Elastic constant C33 and elastic constant C11 of crystals that contain phosphorus

The following table contains calculated values of elastic constant C33 and elastic constant C11 for 12 crystals that contain phosphorus. The calculations were carried out in UPET 0.3.1 with PET-MAD-S 1.6.

| crystal | C33 (GPa) | C11 (GPa) |
|---|---|---|
| TaNbP2 (P4/mmm) | 366 | 208 |
| Nb4P3C (P3m1) | 303 | 281 |
| Al7InP8 (R3m) | 158 | 145 |
| LiCu4Bi2P (P4/mmm) | 99 | 49 |
| Cd2PI (P3m1) | 28 | 61 |
| In2AsP (R3m) | 109 | 102 |
| GaP (wurtzite) | 179 | 153 |
| InBPN (R3m) | 336 | 245 |
| Ga2In2BiSbP2 (P3m1) | 104 | 68 |
| Ga2AsP (R3m) | 147 | 137 |
| AlGaSbP (R3m) | 131 | 111 |
| Ga2AsP (P3m1) | 159 | 136 |

When the crystals are compared in pairs, the one with the higher elastic constant C11 usually also has the higher elastic constant C33. The trend does not hold everywhere. Compared with TaNbP2, Nb4P3C has a higher elastic constant C11 (281 GPa against 208 GPa), but its elastic constant C33 is lower (303 GPa against 366 GPa). Of all crystals in the table, Nb4P3C has the highest elastic constant C11, 281 GPa, while LiCu4Bi2P has the lowest elastic constant C11, 49 GPa.